**Crystals that contain bromine: formation energy, volume per atom and band gap**

The table lists the formation energy, volume per atom and band gap of 8 crystals that contain bromine, calculated with PBE in VASP. With PBE, volumes usually come out slightly too large, and densities correspondingly slightly too low.

```
crystal             formation energy (eV/atom)  volume per atom (Å³)  band gap (eV)
Cs4NbTlBr12 (R-3m)                     -1.3467                 40.70           0.65
K3Na2Br5 (I4/mmm)                      -1.7275                 33.95           4.00
NaSnHBr2 (P4/mmm)                      -0.6361                 28.28           0.00
Hg2PBr (P3m1)                           0.0244                 27.28           0.00
Ag2IBr (Imma)                          -0.3313                 27.03           0.67
NbBrO2 (P4/mmm)                        -2.0318                 20.02           0.84
Zn2PBr (R-3m)                          -0.2744                 19.72           0.00
Fe2PBr (R3m)                            0.0971                 18.39           0.00
```

- For the 3 crystals that contain phosphorus, the mean band gap is 0.00 eV, compared with 1.23 eV for all other entries.
- As the formation energy rises, the band gap mostly drops, though not in every case.
- Despite a formation energy of -1.7275 eV/atom, higher than the -2.0318 eV/atom of NbBrO2, K3Na2Br5 has a band gap of 4.00 eV, which is larger than the 0.84 eV of NbBrO2.